# Calculated density of states near the Fermi level and volume per atom for crystals that contain titanium

In this section we look at 8 crystals that contain titanium, whose density of states near the Fermi level and volume per atom were calculated with PBE in GPAW and are given in the table below.

```
crystal	structure	DOS within 0.2 eV of the Fermi level (states/eV per atom)	volume per atom (Å³)
TiGe2	Fddd	0.371	16.129
TiTaMo6	P4/mmm	0.587	16.012
TiMoGe	P3m1	0.719	16.736
TiNiSiGe	Pmn2_1	0.340	13.969
HfTi2TaSi4	Pmm2	0.576	15.902
Zr2HfTiSi4	Pm	0.282	16.958
TiTaC2	R-3m	0.305	10.738
Ti4Si3Ge	P2/m	0.534	15.095
```

The density of states near the Fermi level does not appear to follow the volume per atom in any clear way across this table. These calculations do not show whether each crystal here can be made, and a few of them exist only on paper.